### Table of minimum optical phonon frequency, volume per atom and maximum zone-centre phonon frequency without LO shift for crystals of space group R3m

Values of minimum optical phonon frequency, volume per atom and maximum zone-centre phonon frequency without LO shift are given for 6 crystals of space group R3m. They were obtained from PBEsol calculations run in the unnamed plane-wave code.

| crystal | min. optical phonon at Γ (cm⁻¹) | volume per atom (Å³) | max. phonon at Γ, no LO shift (cm⁻¹) |
|---|---|---|---|
| TiMoN2 | 127 | 11.742 | 607.3 |
| Ga3PO7 | 64 | 11.108 | 1108.5 |
| AlGa4P5 | 56 | 20.184 | 450.1 |
| Si3Ge11 | 38 | 22.134 | 395.6 |
| Mg2Zn3SeS4 | 37 | 21.151 | 399.4 |
| Zn5Hg2Te6S | 16 | 28.412 | 305.4 |

The volume per atom is largest for Zn5Hg2Te6S and smallest for Ga3PO7, at 28.412 Å³ and 11.108 Å³ respectively. Each crystal's rank in volume per atom, counted from the top, equals its rank in maximum zone-centre phonon frequency without LO shift counted from the bottom.